## Computed bulk modulus, transverse speed of sound, Poisson's ratio and volume per atom across crystals that contain tungsten

Calculated bulk modulus, transverse speed of sound, Poisson's ratio and volume per atom are given for 17 crystals that contain tungsten, using PET-OMat-S as implemented in UPET.

```
crystal     structure  bulk modulus (GPa)  transverse speed of sound (km/s)  Poisson's ratio  volume per atom (Å³)
W3Mo2Si10        C2/m                 210                              4.39            0.196                 13.63
Ta2W2Si7Ge       Imm2                 187                              3.84            0.197                 14.41
V6WN7             R-3                 279                              3.64            0.337                  9.02
TaW2CN2          P3m1                 350                              3.56            0.267                 10.68
NbV3W2C3           R3                 247                              3.44            0.295                 12.05
ZrWSi2Ge2        Amm2                 136                              3.37            0.219                 15.91
ZrHf2WO8        P-4m2                 186                              3.19            0.279                 11.08
Ir2WMoO8          P-1                 229                              3.01            0.333                 11.52
NbW6             Fmmm                 275                              2.65            0.308                 16.42
Al10CuW           R-3                 103                              2.59            0.365                 15.69
HfWSi            Ima2                 188                              2.51            0.308                 16.42
ZrTiW2Si4        Pmm2                 156                              2.45            0.358                 15.80
TiV3W8          P-4m2                 211                              2.31            0.345                 16.95
Na2HfWO6           C2                  67                              2.21            0.311                 14.16
CoW2Si          F-43m                 243                              2.03            0.394                 13.96
ScVW             Imma                 123                              1.81            0.393                 17.75
Nb3W             P2/m                 197                              1.49            0.441                 17.65
```

Where the transverse speed of sound is higher, the Poisson's ratio is usually lower. Compared with ZrHf2WO8, V6WN7 has a higher transverse speed of sound (3.64 km/s versus 3.19 km/s) and yet a higher Poisson's ratio (0.337 versus 0.279). We find the lowest Poisson's ratio for W3Mo2Si10, 0.196, and the highest for Nb3W, 0.441.